## Calculated density of states near the Fermi level and work function of films with (001) faces

What follows is a set of 7 films with (001) faces, with the density of states near the Fermi level and work function of each worked out by calculation with LDA in SIESTA. Before any of these values were calculated, the structures were relaxed using r2SCAN.

```
crystal        crystal structure    film  DOS within 0.2 eV of the Fermi level (states/eV per atom)  work function (eV)
CaRu4Sn6(001)              I-42m   9.8 Å                                                      0.781                4.64
Ni3Sn4(001)                 C2/m   5.0 Å                                                      0.722                4.44
NbIrSi(001)                 Pnma  14.5 Å                                                      0.650                4.31
Ni2SiGe(001)              P2_1/m   5.7 Å                                                      0.485                4.48
NiSbS(001)                 P2_13   8.8 Å                                                      0.474                4.79
AlWO4(001)                P2_1/c  10.0 Å                                                      0.445                4.30
TiNbSi4(001)                C2/m  21.5 Å                                                      0.437                4.46
```

Of all the crystals here, CaRu4Sn6(001) has the highest density of states near the Fermi level, at 0.781 states/eV per atom, and TiNbSi4(001) the lowest density of states near the Fermi level, at 0.437 states/eV per atom. Knowing the work function of a crystal in this table tells one little about its density of states near the Fermi level. A similar work function need not mean a similar density of states near the Fermi level. NbIrSi(001) and AlWO4(001) are all but level on work function, at 4.31 eV and 4.30 eV, but their density of states near the Fermi level comes to 0.650 states/eV per atom and 0.445 states/eV per atom respectively.